The following table holds results for 13 crystals that contain arsenic, namely their maximum zone-centre phonon frequencies without LO shift. These were computed with PBEsol in the unnamed code. The mean atomic mass in the table is not a result of the calculations. It follows directly from the chemical formula.

```
crystal             max. phonon at Γ, no LO shift (cm⁻¹)  mean atomic mass (u)
Al8As4P3N (R3m)                                    466.7                 38.90
In2CuAsSe2 (I-4m2)                                 218.5                 87.67
As2O3 (P-3m1)                                      481.5                 39.57
Ga2In2SbAs3 (Pm)                                   253.6                 89.45
Ca2AsH3O6 (P-62m)                                 3709.7                 21.17
ZnSiAs2 (I-42d)                                    389.5                 60.83
In2B3As2P3 (R3m)                                   800.0                 50.48
GaAs2N3 (P3m1)                                     799.5                 43.60
Ge3As4 (P31c)                                      262.6                 73.94
Ga2In2AsP3 (Pmm2)                                  347.1                 67.12
AgPbAs (P4_2/mmc)                                  283.4                130.00
Ga6Sb3As2P (Pm)                                    328.8                 80.37
ZnSnSbAs (R3m)                                     225.8                 95.19
```

Looking at the maximum zone-centre phonon frequency without LO shift column, Ca2AsH3O6 comes out on top with 3709.7 cm⁻¹ and In2CuAsSe2 at the bottom with 218.5 cm⁻¹. The mean atomic mass mostly runs against the maximum zone-centre phonon frequency without LO shift, so that a higher maximum zone-centre phonon frequency without LO shift tends to come with a lower mean atomic mass. This does not hold for In2B3As2P3 and Al8As4P3N. Although In2B3As2P3 has the higher maximum zone-centre phonon frequency without LO shift of the two (800.0 cm⁻¹ against 466.7 cm⁻¹), its mean atomic mass is higher, at 50.48 u against 38.90 u. Another case that does not follow the tendency is AgPbAs compared with In2CuAsSe2. With 283.4 cm⁻¹, AgPbAs has the higher maximum zone-centre phonon frequency without LO shift of the two, against 218.5 cm⁻¹ for In2CuAsSe2, but its mean atomic mass of 130.00 u is higher than the 87.67 u found for In2CuAsSe2.